All entries in the table come from PBE calculations in VASP and give the mean nearest-neighbour distance and formation energy of 14 crystals that contain titanium.

| crystal | structure | mean nearest-neighbour distance (Å) | formation energy (eV/atom) |
|---|---|---|---|
| TiAl2Cu | R3m | 2.6977 | -0.08 |
| TiAlIr | P3m1 | 2.6742 | -0.43 |
| TiCu2Ag | Heusler | 2.6581 | 0.01 |
| Ti2PI | P-6m2 | 2.6049 | -0.65 |
| Ti5Si3 | I4/mcm | 2.5536 | -0.72 |
| TiVMn | Imma | 2.5511 | -0.24 |
| TiSnS4 | P-4m2 | 2.4487 | -0.56 |
| TiVCoSi2 | I-4m2 | 2.4341 | -0.14 |
| Ti6CrSiC4 | P-6m2 | 2.2158 | -0.69 |
| Sr3Ti2NbO9 | P4/mmm | 2.1349 | -3.08 |
| Ca2TiPbO6 | P4/mmm | 2.1326 | -2.23 |
| LaTi2AuO6 | P4/mmm | 2.1073 | -2.59 |
| TiIn3O6 | R3 | 2.0784 | -1.86 |
| ZrTi2GeO8 | P-1 | 1.9517 | -2.73 |

The highest formation energy in the table belongs to TiCu2Ag (0.01 eV/atom), the lowest formation energy to Sr3Ti2NbO9 (-3.08 eV/atom). The formation energy is usually higher where the mean nearest-neighbour distance is larger. Exceptions exist. One is Ti2PI, whose mean nearest-neighbour distance of 2.6049 Å is larger than the 2.4341 Å of TiVCoSi2, while its formation energy of -0.65 eV/atom is lower than the -0.14 eV/atom of TiVCoSi2. Sr3Ti2NbO9 and TiIn3O6 likewise deviate from the trend. With 2.1349 Å, the mean nearest-neighbour distance of Sr3Ti2NbO9 is larger than the 2.0784 Å of TiIn3O6, but the formation energy of Sr3Ti2NbO9 is lower: -3.08 eV/atom against -1.86 eV/atom.